Listed below are the density and mean nearest-neighbour distance of 11 crystals of space group P6_3/mmc, as obtained from calculations at the PET-MAD-S 1.6 level with UPET. Unlike the other columns, the mean atomic mass is not a result of the calculations but is obtained from the formula of each crystal.

```
crystal,mean atomic mass (u),density (g/cm³),mean nearest-neighbour distance (Å)
ZrOs2,157.23,15.580,2.7106
YRe2,153.78,13.559,2.8355
BaZrTe3,122.27,5.841,3.0985
Sn,118.71,5.541,2.8459
Mn3Ir,89.26,12.902,2.4344
PbHCl,81.22,6.790,2.5772
Ti3Sn,65.58,6.057,2.9304
AlCuSe2,62.12,4.698,2.3247
Zr3AlC2,54.11,5.612,2.4173
TiO2,26.62,1.829,1.8053
VBe2,22.99,3.954,2.2682
```

- With a mean nearest-neighbour distance of 3.0985 Å, BaZrTe3 stands at the top of the set. TiO2 stands at the bottom, with 1.8053 Å.
- On the whole, a larger mean nearest-neighbour distance is accompanied by a higher mean atomic mass.
- An exception is Ti3Sn. Its mean nearest-neighbour distance (2.9304 Å) is larger than that of ZrOs2 (2.7106 Å), yet its mean atomic mass, 65.58 u, is lower than the 157.23 u of ZrOs2.